### A table of maximum shift of a host atom, density of states near the Fermi level, outward shift of the neighbours and defect formation energy for point defects in crystals that contain niobium

Here we look at 15 point defects in crystals that contain niobium. Their maximum shift of a host atom, density of states near the Fermi level, outward shift of the neighbours and defect formation energy, given in the table, come from calculations with PBEsol carried out in VASP.

```
crystal    crystal structure                                                             defect  max. shift of a host atom (Å)  DOS within 0.4 eV of the Fermi level (states/eV per atom)  mean outward shift of neighbours (Å)  defect formation energy (eV)
TaNbCN                   R3m                                        C vacancy, cell of 27 atoms                          0.056                                                      0.345                                   0.0                           1.0
TaNbCo6                P-6m2                         Co vacancy (site 2 of 2), cell of 23 atoms                          0.087                                                      1.137                                   0.0                           2.1
TaNbAl6                 C2/m  Nb-on-Al antisite (next to 8 Al, 3 Nb and 1 Ta), cell of 24 atoms                          0.052                                                      0.329                                   0.0                           1.8
TiNbAl5Cu             P4/mmm                                Nb-on-Ti antisite, cell of 32 atoms                          0.041                                                      0.669                                   0.0                           0.0
Zr2Nb3CN4                 Cm                  Nb-on-Zr antisite (next to 6 N), cell of 30 atoms                          0.114                                                      0.349                                   0.0                           1.6
NbPd3                 I4/mmm                  Nb-on-Pd antisite (site 2 of 2), cell of 36 atoms                          0.080                                                      0.632                                   0.0                           0.9
NbAl10Mo                P312                  Nb-on-Al antisite (site 1 of 5), cell of 36 atoms                          0.088                                                      0.335                                   0.0                           0.3
NbSi2                 P6_222                                Nb-on-Si antisite, cell of 27 atoms                          0.112                                                      0.356                                   0.0                           1.3
TiNbAlC                P-3m1                                Nb-on-Ti antisite, cell of 32 atoms                          0.026                                                      0.340                                   0.0                           0.2
TaNbN2                 P-3m1                                       Ta vacancy, cell of 31 atoms                          0.073                                                      0.248                                   0.0                           1.8
Ta4NbN5                P-6m2                         Ta vacancy (site 2 of 2), cell of 39 atoms                          0.152                                                      0.213                                   0.1                           3.9
NbMoN2                 P-6m2                                       Nb vacancy, cell of 35 atoms                          0.100                                                      0.432                                   0.1                           0.7
Ti3NbO8                 Cmmm                         Ti vacancy (site 1 of 2), cell of 23 atoms                          0.248                                                      0.480                                   0.2                           9.8
NbSi3C4                 P3m1                          C vacancy (site 2 of 4), cell of 31 atoms                          0.596                                                      0.320                                   0.2                           2.3
TaNbC2                   P-6                         Ta vacancy (site 2 of 3), cell of 35 atoms                          1.035                                                      0.337                                   0.4                           7.0
```

The maximum shift of a host atom ranges from 0.026 Å for the Nb-on-Ti antisite in TiNbAlC up to 1.035 Å for the Ta vacancy in TaNbC2. The outward shift of the neighbours and the maximum shift of a host atom tend to rise together: where the outward shift of the neighbours is larger, the maximum shift of a host atom is usually larger too. One exception is the Nb vacancy in NbMoN2 compared with the Nb-on-Zr antisite in Zr2Nb3CN4. Its outward shift of the neighbours of 0.1 Å exceeds the 0.0 Å of the Nb-on-Zr antisite in Zr2Nb3CN4, while its maximum shift of a host atom of 0.100 Å is smaller than the 0.114 Å of the Nb-on-Zr antisite in Zr2Nb3CN4. If we split the table, the 5 crystals that contain carbon come to a mean maximum shift of a host atom of 0.365 Å, and the remaining ones to 0.103 Å. Each defect is neutral, and its energy is calculated for atoms exchanged with the pure elements.